### Calculated maximum atomic spin moment, mean nearest-neighbour distance and density of states near the Fermi level of films with (111) faces that contain iron

For 7 films with (111) faces that contain iron, the maximum atomic spin moment, mean nearest-neighbour distance and density of states near the Fermi level were calculated with PBE, using GPAW 26.7.0. The results are given in the following table.

```json
[
  {"crystal": "Fe3Si(111)", "crystal structure": "Cu3Au type", "film": "4.1 Å", "max. spin moment of an atom (μB)": 2.27, "mean nearest-neighbour distance (Å)": 2.4788, "DOS within 0.2 eV of the Fermi level (states/eV per atom)": 1.1},
  {"crystal": "Fe2Ni3(111)", "crystal structure": "–", "film": "10 Å, Fe at the surface", "max. spin moment of an atom (μB)": 2.56, "mean nearest-neighbour distance (Å)": 2.4879, "DOS within 0.2 eV of the Fermi level (states/eV per atom)": 1.4},
  {"crystal": "Fe(111)", "crystal structure": "bcc", "film": "8.2 Å", "max. spin moment of an atom (μB)": 2.78, "mean nearest-neighbour distance (Å)": 2.3971, "DOS within 0.2 eV of the Fermi level (states/eV per atom)": 1.2},
  {"crystal": "Fe3Pt(111)", "crystal structure": "Cu3Au type", "film": "6.5 Å", "max. spin moment of an atom (μB)": 2.86, "mean nearest-neighbour distance (Å)": 2.6311, "DOS within 0.2 eV of the Fermi level (states/eV per atom)": 1.3},
  {"crystal": "Fe3Pd(111)", "crystal structure": "Cu3Au type", "film": "6.5 Å", "max. spin moment of an atom (μB)": 2.86, "mean nearest-neighbour distance (Å)": 2.6027, "DOS within 0.2 eV of the Fermi level (states/eV per atom)": 1.3},
  {"crystal": "Fe2Au(111)", "crystal structure": "–", "film": "7 Å, Fe at the surface", "max. spin moment of an atom (μB)": 2.98, "mean nearest-neighbour distance (Å)": 2.7628, "DOS within 0.2 eV of the Fermi level (states/eV per atom)": 1.4},
  {"crystal": "Fe2Ag(111)", "crystal structure": "–", "film": "7 Å, Fe at the surface", "max. spin moment of an atom (μB)": 3.05, "mean nearest-neighbour distance (Å)": 2.7811, "DOS within 0.2 eV of the Fermi level (states/eV per atom)": 1.6}
]
```

The density of states near the Fermi level was highest for Fe2Ag(111), at 1.6 states/eV per atom, and lowest for Fe3Si(111), at 1.1 states/eV per atom. The density of states near the Fermi level and the mean nearest-neighbour distance tended to rise together: where the density of states near the Fermi level was higher, the mean nearest-neighbour distance was usually larger as well. A comparison of Fe2Ni3(111) and Fe3Pt(111) gave a contrary result: Fe2Ni3(111) had a higher density of states near the Fermi level (1.4 states/eV per atom, against 1.3 states/eV per atom for Fe3Pt(111)), but its mean nearest-neighbour distance was smaller (2.4879 Å, against 2.6311 Å).